Table of substitution energy and distance to the site's neighbours for point defects in crystals that contain aluminium

Calculations with MACE-MPA-0 in MACE gave the substitution energy and distance to the site's neighbours shown here. The table contains 9 point defects in crystals that contain aluminium.

| crystal | crystal structure | defect | substitution energy (eV) | mean distance to neighbours (Å) |
|---|---|---|---|---|
| Al2GaInSb4 | P222 | Ti-doped, cell of 32 atoms | −0.286 | 3.02 |
| Al4RuMo | Cmmm | Zn-doped, cell of 36 atoms | 0.919 | 2.85 |
| YAl2 | cubic Laves | Pb-doped, cell of 24 atoms | 1.077 | 2.94 |
| AlCo | CsCl type | Cu-doped, cell of 32 atoms | 0.832 | 2.52 |
| AlGa2InO6 | R3 | Cd-doped, cell of 40 atoms | 1.943 | 2.31 |
| AlAg | Pm | Ga-doped, cell of 32 atoms | 0.079 | 2.89 |
| AlGa2P3 | P3m1 | Fe-doped, cell of 24 atoms | 1.380 | 2.30 |
| Al6Sb3As2P | P3m1 | Si-doped, cell of 48 atoms | 0.639 | 2.42 |
| CaAl2 | cubic Laves | Sn-doped, cell of 24 atoms | −0.120 | 2.93 |

The largest value of the distance to the site's neighbours is 3.02 Å, for Ti-doped Al2GaInSb4. The smallest is 2.30 Å, for Fe-doped AlGa2P3. In most cases, the crystal with the higher substitution energy has the smaller distance to the site's neighbours. Some pairs break this pattern. Pb-doped YAl2 and Si-doped Al6Sb3As2P go against this tendency. Pb-doped YAl2 has the higher substitution energy of the two (1.077 eV against 0.639 eV). Yet its distance to the site's neighbours is larger (2.94 Å against 2.42 Å).

Only neutral defects are considered. Their energies assume exchange of atoms with the pure elements.